This memo reports band gap and ionisation energy for 7 films with (110) faces. All values come from LDA calculations in GPAW 26.7.0. These calculations use structures previously relaxed with PBEsol.

| crystal | crystal structure | film | band gap (eV) | ionisation energy (eV) |
|---|---|---|---|---|
| Na2Mg2SbAs(110) | Pmma | 4.5 Å | 0.973 | 3.933 |
| AlP(110) | zinc blende | 15.5 Å | 1.119 | 5.878 |
| ZrSiSeO3(110) | – | 9 Å, Se at the surface | 1.173 | 5.581 |
| GaN(110) | zinc blende | 4.8 Å | 1.290 | 5.895 |
| K2Tl3I5(110) | – | 15 Å, K at the surface | 1.756 | 4.951 |
| CdSe(110) | zinc blende | 4.3 Å | 1.761 | 5.916 |
| SiO2(110) | C222_1 | 4.4 Å | 5.930 | 8.370 |

In general, where the band gap is larger, the ionisation energy is higher too. One exception is K2Tl3I5(110) compared with AlP(110). Its band gap is larger (1.756 eV against 1.119 eV), while its ionisation energy is lower (4.951 eV against 5.878 eV). SiO2(110) tops the table in ionisation energy with 8.370 eV. Na2Mg2SbAs(110) sits at the bottom with 3.933 eV.